We start with 11 crystals that contain nickel. Their density, elastic constant C12, Young's modulus and elastic constant C33 were calculated with SevenNet-0 in SevenNet 0.13.0, and the table shows the results. A word of caution: calculations like these say nothing about whether every crystal here can be made, and some of them are known only on paper.

\begin{tabular}{lrrrrr}
\hline
crystal & structure & density (g/cm³) & C12 (GPa) & Young's modulus (GPa) & C33 (GPa) \\
\hline
Ni3Ir & R-3m & 12.617 & 211.7 & 205.1 & 433 \\
Co3Ni3Ir & R3m & 11.022 & 237.7 & 199.5 & 350 \\
Ni2RhMo & P3m1 & 9.959 & 282.9 & 144.5 & 412 \\
TaAlCoNi & P4mm & 10.436 & 153.0 & 142.3 & 254 \\
Ni2CuPt12 & I4/m & 18.723 & 179.5 & 124.2 & 240 \\
Ni2W3 & P4/mmm & 15.882 & 207.0 & 117.3 & 334 \\
Al2GaNi2 & P3m1 & 5.778 & 105.6 & 107.5 & 231 \\
Al4NiAg3 & R-3m & 6.445 & 96.2 & 75.6 & 215 \\
CoNi4Si10 & R-3m & 4.791 & 135.3 & 58.0 & 192 \\
CoNiPtSi6 & P3m1 & 6.320 & 144.7 & 50.3 & 202 \\
Ti2CoNi2Si4 & P3m1 & 5.133 & 128.1 & 43.6 & 203 \\
\hline
\end{tabular}

At one end of the range is Ni2CuPt12, whose density is highest in the table at 18.723 g/cm³, and at the other end is CoNi4Si10, whose density is lowest, at 4.791 g/cm³. The density follows the elastic constant C33 fairly well here. In most pairs of crystals, the one with the higher elastic constant C33 also has the higher density.

Ni2RhMo and Ni2CuPt12 are an example that does not fit. Although the elastic constant C33 of Ni2RhMo is higher (412 GPa, versus 240 GPa for Ni2CuPt12), its density is lower (9.959 g/cm³, versus 18.723 g/cm³). The mean density is 5.415 g/cm³ for the 3 crystals that contain silicon and 11.358 g/cm³ for all other crystals in the table.